# A look at the maximum shift of a host atom and defect formation energy of point defects in crystals that contain iridium

Using the unnamed code and PBE, I worked out the maximum shift of a host atom and defect formation energy of 17 point defects in crystals that contain iridium. The results are gathered in the table.

| crystal | crystal structure | defect | max. shift of a host atom (Å) | defect formation energy (eV) |
|---|---|---|---|---|
| Pt3IrSi4 | Pm | Si-on-Pt antisite (site 3 of 3), cell of 32 atoms | 0.10 | 3.0 |
| ZrTaIr2Si2 | Pmn2_1 | Ir-on-Zr antisite, cell of 24 atoms | 0.09 | 2.5 |
| Ti2IrMoSi4 | Pm | Si vacancy (next to 2 Ir, 1 Mo, 2 Si and 4 Ti), cell of 31 atoms | 0.17 | 1.0 |
| IrMo3O8 | R-3 | O interstitial, cell of 25 atoms | 0.87 | 1.2 |
| LaIrSi3 | I4mm | Ir vacancy, cell of 24 atoms | 0.20 | 3.6 |
| Al2CuIr | Cmme | Cu vacancy, cell of 31 atoms | 0.09 | 0.7 |
| NiPd2IrGe2 | P2_1/m | Ni-on-Ge antisite (next to 3 Ir, 1 Ni and 5 Pd), cell of 24 atoms | 0.26 | 2.1 |
| IrWO5 | Amm2 | O vacancy (next to 2 Ir and 1 W), cell of 27 atoms | 0.23 | 2.2 |
| RhIr3O8 | P2/m | Ir vacancy (site 1 of 2), cell of 23 atoms | 0.17 | 3.3 |
| TiIr2RuO8 | Pmmm | Ru-on-Ir antisite (site 2 of 2), cell of 24 atoms | 0.02 | -0.7 |
| IrWO4 | I4_1md | Ir-on-W antisite, cell of 24 atoms | 0.09 | 2.6 |
| Ni3IrSi4 | Pm | Si-on-Ir antisite, cell of 32 atoms | 0.11 | 3.0 |
| Ni3IrSi2Ge2 | I4mm | Si-on-Ge antisite (6-fold site), cell of 32 atoms | 0.09 | -0.6 |
| TiAlIr2 | P4/mmm | O interstitial, cell of 33 atoms | 0.35 | -0.2 |
| Ti2CoIr | P4/mmm | Co vacancy, cell of 31 atoms | 0.12 | 1.3 |
| Cs4PtIrF12 | P-3m1 | Cs vacancy (site 2 of 2), cell of 35 atoms | 0.65 | 4.4 |
| Al2Ir | P4/mmm | Ir vacancy, cell of 23 atoms | 0.09 | 2.5 |

The largest maximum shift of a host atom in the table belongs to the O interstitial in IrMo3O8, at 0.87 Å, and the smallest to the Ru-on-Ir antisite in TiIr2RuO8, at 0.02 Å. The maximum shift of a host atom tells me little about the defect formation energy here. The two do not seem to be related in any clear way.